Computed mean nearest-neighbour distance and density of selected crystals that contain gallium

Below are the mean nearest-neighbour distance and density of 15 crystals that contain gallium. They were calculated, not measured. The method was MACE-MPA-0, and the program was MACE. Mean atomic masses come from the formulas alone. No calculation was needed for them.

| crystal | mean atomic mass (u) | mean nearest-neighbour distance (Å) | density (g/cm³) |
|---|---|---|---|
| AlGa3AsP3 (Amm2) | 50.50 | 2.39 | 3.906 |
| Al4Ga4P3N5 (Pm) | 34.36 | 2.02 | 4.006 |
| YAl4GaN6 (Cm) | 29.22 | 1.93 | 4.053 |
| Al5GaAs3N3 (P3m1) | 39.28 | 2.08 | 4.070 |
| Ga3AsP2 (Cm) | 57.67 | 2.39 | 4.404 |
| Ga2O3 (P3_121) | 37.49 | 1.83 | 4.439 |
| ScAl3Ga4O12 (P1) | 29.84 | 1.85 | 4.604 |
| Al2GaInSb4 (P3m1) | 90.69 | 2.70 | 4.804 |
| GaB5As6 (Pmm2) | 47.78 | 2.11 | 5.269 |
| GaInCu2Se4 (I-42m) | 78.44 | 2.47 | 5.431 |
| GaInCu2Te4 (I-4) | 102.75 | 2.64 | 5.722 |
| TiGa (CsCl type) | 58.80 | 2.76 | 6.039 |
| Ga2BiAs (P-4m2) | 105.84 | 2.59 | 6.221 |
| GaIn2 (CdI2 type) | 99.79 | 3.12 | 6.739 |
| Mn3Ga (P6_3/mmc) | 58.63 | 2.58 | 7.808 |

Where the mean nearest-neighbour distance is larger, the mean atomic mass is mostly higher too. An exception appears with TiGa and Ga2BiAs. With 2.76 Å, TiGa has the larger mean nearest-neighbour distance, while Ga2BiAs has 2.59 Å. The mean atomic mass of TiGa, 58.80 u, is lower than the 105.84 u of Ga2BiAs.

Ga2BiAs and Mn3Ga have nearly the same mean nearest-neighbour distance, 2.59 Å and 2.58 Å. Their mean atomic masses differ clearly, 105.84 u against 58.63 u. GaIn2 has the largest mean nearest-neighbour distance of the table, 3.12 Å. Ga2O3 has the smallest, 1.83 Å.